Crystals of space group P6/mmm: elastic constant C12, elastic constant C44, volume per atom and Debye temperature

Below are the calculated elastic constant C12, elastic constant C44, volume per atom and Debye temperature of 14 crystals of space group P6/mmm. All values were obtained with PBEsol in the unnamed code.

```
crystal   C12 (GPa)  C44 (GPa)  volume per atom (Å³)  elastic Debye temperature (K)
GaCo3Ge2        127       93.1                 13.43                            473
ZrCo6Si6        109      127.2                 11.71                            665
ZrNbB4           94      260.2                  9.55                            924
GaIr3Ge2        151       78.7                 16.81                            330
Ni3CuSn2        114       52.8                 15.67                            330
Al2Mo           134       63.5                 14.85                            489
TiCu2           121       43.5                 12.76                            418
ThRu3B2         182       92.8                 13.24                            430
SrPd5            87       60.4                 18.07                            312
TiB2             72      275.5                  8.37                           1230
LuB2             47      190.9                 10.86                            635
HfB2             69      272.6                  9.73                            719
Ta4Cu3          160       77.1                 14.88                            342
GaRh3Ge2        118       75.9                 16.33                            399
```

Where the Debye temperature is higher, the volume per atom is usually smaller. The tendency does not hold for Al2Mo and TiCu2. Although Al2Mo has the higher Debye temperature, 489 K compared with 418 K, its volume per atom of 14.85 Å³ is larger than the 12.76 Å³ of TiCu2.

TiB2 shows the highest Debye temperature, 1230 K, while SrPd5 shows the lowest Debye temperature, 312 K. The 5 crystals that contain boron have a mean Debye temperature of 788 K, the others one of 418 K. Moving down the group in the series GaCo3Ge2 473 K, GaRh3Ge2 399 K, GaIr3Ge2 330 K, the Debye temperature drops at each step.